Consider the following 7 crystals of the CsCl type. Their lattice parameter a, Debye temperature and maximum zone-centre phonon frequency without LO shift were calculated using MACE at the MACE-MPA-0 level, and the results are given in the table.

```
crystal,a (Å),elastic Debye temperature (K),"max. phonon at Γ, no LO shift (cm⁻¹)"
CoSi,2.751,469,296
TiRu,3.077,472,209
ZrRu,3.277,366,162
ScCu,3.261,365,149
HfRu,3.244,329,146
HfOs,3.254,328,138
YZn,3.576,275,131
```

Looking down the Debye temperature column, the values run from 275 K for YZn up to 472 K for TiRu. The maximum zone-centre phonon frequency without LO shift and the Debye temperature broadly rise together: the crystals with a higher maximum zone-centre phonon frequency without LO shift are, for the most part, those with a higher Debye temperature. This does not hold for every pair. Although the maximum zone-centre phonon frequency without LO shift of CoSi (296 cm⁻¹) is higher than that of TiRu (209 cm⁻¹), the Debye temperature of CoSi is lower: 469 K against 472 K. Where only one element changes, moving down its group, the Debye temperature decreases each time: TiRu 472 K, ZrRu 366 K, HfRu 329 K.